For 11 crystals that contain silicon, the band gap, mean nearest-neighbour distance and density given below were calculated with BLYP using VASP. The mean atomic mass is given by the composition alone and requires no calculation of the crystal. Calculations with BLYP typically overestimate volumes somewhat, which leads to densities slightly below measured ones.

| crystal | structure | band gap (eV) | mean atomic mass (u) | mean nearest-neighbour distance (Å) | density (g/cm³) |
|---|---|---|---|---|---|
| WSiAs | P4/nmm | 0.000 | 95.62 | 2.625 | 9.527 |
| TiTa2Si2 | P4/mbm | 0.000 | 93.19 | 2.550 | 9.565 |
| Ti3TaSi2Ge2 | Pmmm | 0.000 | 65.75 | 2.636 | 6.519 |
| TiNb2Si2 | P4/mbm | 0.000 | 57.97 | 2.560 | 5.876 |
| SiGe | P3m1 | 0.321 | 50.36 | 2.455 | 3.624 |
| HfSi2O6 | C222 | 4.875 | 36.74 | 1.671 | 3.481 |
| ZrSiO4 | F-43m | 4.873 | 30.55 | 1.696 | 2.098 |
| ZrSi2O6 | C222 | 4.962 | 27.04 | 1.674 | 2.529 |
| TiSi2O6 | C222 | 3.943 | 22.23 | 1.657 | 2.269 |
| SiO2 | P6_222 | 5.496 | 20.03 | 1.629 | 2.341 |
| SiO2 | P3_221 | 5.577 | 20.03 | 1.629 | 2.390 |

As the band gap increases, the mean nearest-neighbour distance tends to decrease. ZrSi2O6 has a larger band gap than TiSi2O6 (4.962 eV against 3.943 eV), yet its mean nearest-neighbour distance is larger, at 1.674 Å against 1.657 Å.

The mean band gap is 4.954 eV for the 6 crystals that contain oxygen and 0.064 eV for all other crystals in the table. The band gap follows no steady trend down the group in the series TiSi2O6 3.943 eV, ZrSi2O6 4.962 eV, HfSi2O6 4.875 eV.